The table lists the formation energy and maximum zone-centre phonon frequency without LO shift of 8 crystals that contain lithium, calculated with PBE in Quantum ESPRESSO 7.5.

```
crystal    structure  formation energy (eV/atom)  max. phonon at Γ, no LO shift (cm⁻¹)
Rb2LiFeF6      P-3m1                     -2.6325                                551.12
Li3Bi          Fm-3m                     -0.5445                                309.09
NaLi3H4         Pmmm                     -0.3257                               1125.71
Li2SnPb       P4/mmm                     -0.3050                                276.69
LiPb       CsCl type                     -0.2759                                241.78
LiIn2Ru      Heusler                     -0.1287                                328.22
CaLiMg2       P4/mmm                     -0.0619                                299.49
LiAlC       P6_3/mmc                      0.0299                                738.52
```

The formation energy ranges from -2.6325 eV/atom for Rb2LiFeF6 to 0.0299 eV/atom for LiAlC. Compared crystal by crystal, formation energy and maximum zone-centre phonon frequency without LO shift follow no recognizable pattern.